### Computed Grüneisen parameter and lattice parameter b of crystals of space group P2/m

I calculated the Grüneisen parameter and lattice parameter b of 6 crystals of space group P2/m with PET-OMAD-S, using UPET, and collected the results in the following table.

\begin{tabular}{lrr}
\hline
crystal & Grüneisen parameter at 300 K & b (Å) \\
\hline
AlNiCu2 & 1.812 & 2.73 \\
SrCaBrN & 1.600 & 3.78 \\
Al2CuPt & 1.582 & 2.81 \\
PtSnO4 & 1.192 & 3.21 \\
Al2CuAg & 2.766 & 2.85 \\
Al2CuAu & 2.984 & 2.91 \\
\hline
\end{tabular}

The lattice parameter b and the Grüneisen parameter did not appear to be related in any clear way. Al2CuAu had the largest Grüneisen parameter of all the crystals, 2.984, whereas the Grüneisen parameter of PtSnO4 was the smallest, 1.192.